The rows hold 13 crystals of space group P3m1 that contain phosphorus. Their density, lattice parameter a and formation energy are calculated values, obtained with rSCAN in GPAW 26.7.0. The mean atomic mass was not computed. It is read off the chemical formula.

| crystal | density (g/cm³) | a (Å) | mean atomic mass (u) | formation energy (eV/atom) |
|---|---|---|---|---|
| AlBPN | 3.00 | 3.158 | 20.7 | -0.881 |
| GaAlP2 | 3.21 | 3.862 | 39.7 | -0.637 |
| Al6SbAs2P3 | 3.22 | 3.986 | 43.9 | -0.599 |
| AlInP2 | 3.69 | 4.005 | 50.9 | -0.546 |
| GaBPN | 4.38 | 3.200 | 31.4 | -0.496 |
| Zn2PI | 4.58 | 4.051 | 72.2 | -0.434 |
| Ga6SbAs2P3 | 4.79 | 3.982 | 65.2 | -0.398 |
| In6SbAs2P3 | 5.20 | 4.279 | 87.8 | -0.322 |
| InBPN | 5.13 | 3.352 | 42.7 | -0.243 |
| AlBSbP | 4.07 | 3.759 | 47.6 | -0.170 |
| AlSbP2 | 3.30 | 3.838 | 52.7 | -0.146 |
| GaBSbP | 5.02 | 3.760 | 58.3 | -0.092 |
| InBSbP | 5.33 | 3.891 | 69.6 | 0.048 |

Crystals with a higher mean atomic mass tend to have a larger lattice parameter a. Exceptions exist. Take GaBSbP: its mean atomic mass, 58.3 u, is higher than that of Al6SbAs2P3, 43.9 u. Yet its lattice parameter a, 3.760 Å, is smaller than that of Al6SbAs2P3, 3.986 Å. Going down a group gives AlBSbP 3.759 Å, GaBSbP 3.760 Å, InBSbP 3.891 Å. The lattice parameter a goes up every time. Whether each of these crystals can be made is not shown by such calculations. Some are purely hypothetical.